Listed here are 6 films that contain tellurium together with their ionisation energy, band gap and electron affinity, each obtained from an LDA calculation in PySCF. The calculations start from structures that had been relaxed beforehand with r2SCAN.

```json
[
  {"crystal": "InBiTe2(11-20)", "crystal structure": "R-3m", "film": "9.0 Å", "ionisation energy (eV)": 4.4, "band gap (eV)": 0.255, "electron affinity (eV)": 4.2},
  {"crystal": "PdTeSe(11-20)", "crystal structure": "P3m1", "film": "3.9 Å", "ionisation energy (eV)": 4.8, "band gap (eV)": 0.545, "electron affinity (eV)": 4.2},
  {"crystal": "GeTe(11-20)", "crystal structure": "R3m", "film": "10.4 Å", "ionisation energy (eV)": 5.1, "band gap (eV)": 0.645, "electron affinity (eV)": 4.5},
  {"crystal": "Ge2TeSe(010)", "crystal structure": "Cm", "film": "6.1 Å", "ionisation energy (eV)": 5.2, "band gap (eV)": 0.821, "electron affinity (eV)": 4.4},
  {"crystal": "CdTe(10-10)", "crystal structure": "wurtzite", "film": "7.9 Å", "ionisation energy (eV)": 5.5, "band gap (eV)": 1.402, "electron affinity (eV)": 4.1},
  {"crystal": "Cd2TeSe(11-20)", "crystal structure": "P3m1", "film": "6.7 Å", "ionisation energy (eV)": 5.8, "band gap (eV)": 1.610, "electron affinity (eV)": 4.2}
]
```

Cd2TeSe(11-20) shows the largest band gap in the table (1.610 eV), while the smallest belongs to InBiTe2(11-20) (0.255 eV). The order of the crystals by ionisation energy matches their order by band gap in every position.